**Calculated minimum direct gaps for crystals that contain gallium**

Values of minimum direct gaps for 7 crystals that contain gallium. They were calculated in GPAW with PBE0@PBE. Before these calculations, all structures had been relaxed with PBE+D3(BJ). Mean atomic mass does not depend on the calculations. The formula fixes it.

```
crystal    structure  minimum direct gap (eV)  mean atomic mass (u)
Ga6SeS5           Cm                      2.8                 54.80
Ga3Te2Se          Cm                      1.9                 90.56
GaAsP2            Cm                      1.3                 51.65
AlGaO3           R3m                      4.3                 28.94
Ga3InTe4        P3m1                      1.5                104.30
GaS         P6_3/mmc                      3.3                 50.89
AlGa2B3N6       Amm2                      4.9                 23.57
```

For minimum direct gap, the top value is 4.9 eV, for AlGa2B3N6. The bottom value is 1.3 eV, for GaAsP2. The minimum direct gap mostly runs against the mean atomic mass. A higher mean atomic mass tends to mean a smaller minimum direct gap. Ga3Te2Se goes against this: its mean atomic mass is higher than that of GaAsP2 (90.56 u against 51.65 u), yet its minimum direct gap is larger (1.9 eV against 1.3 eV). The mean atomic mass is almost equal for GaAsP2 (51.65 u) and GaS (50.89 u). The minimum direct gap is not: 1.3 eV against 3.3 eV.